How crystals of the CsCl type compare in elastic constant C44, bulk modulus and lattice parameter a

Here are 6 crystals of the CsCl type, each with its elastic constant C44, bulk modulus and lattice parameter a. The numbers come from calculations with MACE-MPA-0, run in MACE 0.3.16.

| crystal | C44 (GPa) | bulk modulus (GPa) | a (Å) |
|---|---|---|---|
| AlCo | 139.44 | 189.56 | 2.85 |
| AlIr | 133.92 | 265.58 | 3.01 |
| AlRh | 117.43 | 203.78 | 3.00 |
| TiZn | 107.08 | 107.23 | 3.14 |
| TiAg | 66.95 | 101.74 | 3.29 |
| YMg | 42.83 | 43.16 | 3.81 |

Of all the crystals here, AlIr has the highest bulk modulus, at 265.58 GPa. YMg has the lowest, at 43.16 GPa. Look down the table, and a pattern appears. A higher bulk modulus generally goes with a higher elastic constant C44. AlIr and AlCo break the pattern. The bulk modulus of AlIr, 265.58 GPa, is higher than the 189.56 GPa of AlCo. Even so, its elastic constant C44 is lower: 133.92 GPa against 139.44 GPa.